**Band gap and effective electron mass for a set of crystals that contain carbon**

Below you will find 11 crystals that contain carbon, together with their band gap and effective electron mass. These numbers were calculated using CP2K 2026.2 and optB88-vdW. Note for beginners: the structures were not relaxed with the same method. That step was done beforehand with PBEsol.

```
crystal          band gap (eV)  electron mass (mₑ)
GeSiC2 (R3m)              1.65                0.32
HfSiC2 (P6_3mc)           1.08                0.32
Si4GeC5 (P3m1)            1.81                0.34
CaC2 (P-1)                1.49                0.44
ZrSiC2 (P3m1)             0.62                0.54
HfSi5C6 (P3m1)            1.16                0.47
ZrSiC2 (R3m)              1.00                0.47
ZrSi5C6 (P3m1)            0.72                0.30
TiSiC2 (R3m)              1.31                0.71
Si4SnC5 (Cm)              1.17                0.29
HfSi4C5 (P3m1)            1.09                0.65
```

The largest effective electron mass in this table is that of TiSiC2, 0.71 mₑ, while the smallest is that of Si4SnC5, 0.29 mₑ. Knowing the band gap of a crystal in this table tells us little about its effective electron mass. Compare HfSi5C6 with Si4SnC5. Their band gap is almost identical, at 1.16 eV and 1.17 eV, yet the effective electron mass is 0.47 mₑ for HfSi5C6 and 0.29 mₑ for Si4SnC5.